### Crystals that contain magnesium: mean nearest-neighbour distance, band gap and effective electron mass

I calculated the mean nearest-neighbour distance, band gap and effective electron mass of 11 crystals that contain magnesium with r2SCAN, using the unnamed plane-wave code, and collected the results in the table below. Whether each of these crystals can be made is not something these calculations can tell. A few exist only on paper.

| crystal | mean nearest-neighbour distance (Å) | band gap (eV) | electron mass (mₑ) |
|---|---|---|---|
| Mg2InCuS4 (I-42m) | 2.3791 | 1.528 | 0.2 |
| Mg5Hg2Te6Se (Imm2) | 2.7422 | 1.628 | 0.2 |
| Mg2TiSnO6 (Pmm2) | 1.9250 | 2.965 | 0.5 |
| YMg2TaO6 (P4/mmm) | 2.1265 | 1.099 | 0.3 |
| MgCdO2 (R-3m) | 2.1918 | 2.064 | 0.3 |
| Mg5CdAs4 (P-42m) | 2.6632 | 0.627 | 0.1 |
| Mg6As3P (R-3m) | 2.6190 | 1.083 | 0.3 |
| Mg2CdHgTe4 (P3m1) | 2.8176 | 0.957 | 0.1 |
| MgCd2WO6 (I4/m) | 2.0047 | 2.387 | 0.3 |
| La2MgSiO6 (R-3) | 1.9612 | 4.452 | 0.9 |
| MgZn4O5 (I-4m2) | 1.9695 | 1.558 | 0.2 |

I find the largest mean nearest-neighbour distance for Mg2CdHgTe4 (2.8176 Å) and the smallest mean nearest-neighbour distance for Mg2TiSnO6 (1.9250 Å). Most crystals with a larger mean nearest-neighbour distance come out with a smaller effective electron mass. Compare Mg6As3P with MgZn4O5. With 2.6190 Å against 1.9695 Å, Mg6As3P has a larger mean nearest-neighbour distance, yet its effective electron mass of 0.3 mₑ is larger than the 0.2 mₑ of MgZn4O5. Although La2MgSiO6 (1.9612 Å) and MgZn4O5 (1.9695 Å) are close in mean nearest-neighbour distance, their effective electron mass differs clearly, with 0.9 mₑ for La2MgSiO6 against 0.2 mₑ for MgZn4O5.